Crystals of two elements and their elastic constant C44 and elastic constant C33

The elastic constant C44 and elastic constant C33 shown here for 11 crystals of two elements were not measured but calculated, with PET-OMAD-S as implemented in UPET 0.3.1.

| crystal | structure | C44 (GPa) | C33 (GPa) |
|---|---|---|---|
| CuAg | R-3m | 39.34 | 210 |
| Ni3S2 | R32 | 59.22 | 219 |
| Si5Ge3 | P-4m2 | 59.28 | 125 |
| RuO2 | rutile | 103.29 | 575 |
| RbO2 | I4/mmm | 1.36 | 82 |
| Hg2Pt | P4/mmm | 31.39 | 192 |
| Si5Ge7 | P3 | 39.00 | 161 |
| CrSi2 | P6_422 | 128.89 | 384 |
| Pd8Mo | I4/mmm | 95.79 | 270 |
| Cu2Ir | P-3m1 | 68.58 | 334 |
| Ta2Be | I4/mcm | 119.18 | 258 |

On the whole, the elastic constant C44 increased with the elastic constant C33, so that crystals with a higher elastic constant C33 mostly had a higher elastic constant C44. An exception to this tendency was CuAg: its elastic constant C33 was higher than that of Si5Ge3 (210 GPa against 125 GPa), yet its elastic constant C44 was lower (39.34 GPa against 59.28 GPa). The highest elastic constant C33 in the table was found for RuO2 (575 GPa), the lowest for RbO2 (82 GPa).